The table lists lattice parameter a, band gap, density and lattice parameter b for 11 crystals of space group C222 that contain oxygen, all calculated at the PBE level with CP2K.

```
crystal     a (Å)  band gap (eV)  density (g/cm³)   b (Å)
Zr2HfSnO8  5.6753            3.7              5.8  10.847
Zr2HfGeO8  5.5636            3.4              5.7  10.556
ZrHf2TiO8  5.5814            3.0              6.4  10.457
ZrHf2GeO8  5.5432            3.7              6.7  10.407
ZrHf2TaO8  5.6587            0.0              7.6  10.397
Ti2SnO6    5.7916            3.5              2.7  10.336
TiSn2O6    6.0070            2.9              3.1  10.298
Zr2HfSiO8  5.4807            3.3              5.5  10.286
ZrTiGe2O8  5.3841            2.8              4.7  10.113
Ge2SnO6    5.5339            2.2              3.5   9.881
Nb3VO8     5.6569            0.0              5.4   8.807
```

In Zr2HfSiO8 3.3 eV, Zr2HfGeO8 3.4 eV, Zr2HfSnO8 3.7 eV, only one element changes, moving down its group, and each step raises the band gap. The band gap mostly follows the lattice parameter b: the larger the one, the larger the other, with some exceptions. Compare ZrHf2TiO8 with Ti2SnO6. The lattice parameter b of ZrHf2TiO8 is 10.457 Å, that of Ti2SnO6 10.336 Å, and yet the band gap of ZrHf2TiO8 (3.0 eV) is smaller than that of Ti2SnO6 (3.5 eV).

With PBE, calculated band gaps usually come out smaller than measured values.